## Debye temperature, volume per atom and entropy at 298 K in crystals of three elements, calculated values

The Debye temperature, volume per atom and entropy at 298 K shown for these 11 crystals of three elements come from PBEsol calculations run in VASP 6.6.1.

| crystal | structure | elastic Debye temperature (K) | volume per atom (Å³) | entropy at 298 K (J/(K·mol of atoms)) |
|---|---|---|---|---|
| Cs3RbBr4 | Pm-3m | 118.13 | 45.3 | 58 |
| Y3AgIr2 | P-3m1 | 255.58 | 20.3 | 43 |
| Zn4TeSe3 | P-43m | 259.54 | 23.8 | 38 |
| TaNbMo2 | P4/mmm | 363.68 | 16.3 | 30 |
| KRh2P2 | I4/mmm | 330.92 | 19.4 | 29 |
| Y4P3S | Pm-3m | 443.31 | 21.6 | 28 |
| CaIrSi3 | I4mm | 356.65 | 17.1 | 28 |
| WPbO4 | I4_1/a | 234.22 | 14.8 | 28 |
| MgPdF6 | R-3 | 379.50 | 12.1 | 21 |
| TaMo2B6 | R-3m | 708.26 | 8.8 | 16 |
| Nb2VB6 | R-3m | 943.82 | 8.7 | 13 |

At 943.82 K, the Debye temperature of Nb2VB6 is the highest in the table. That of Cs3RbBr4, at 118.13 K, is the lowest. A higher entropy at 298 K mostly goes with a lower Debye temperature. TaNbMo2 runs against this: its entropy at 298 K is higher than that of WPbO4 (30 J/(K·mol of atoms) against 28 J/(K·mol of atoms)), yet its Debye temperature is higher (363.68 K against 234.22 K).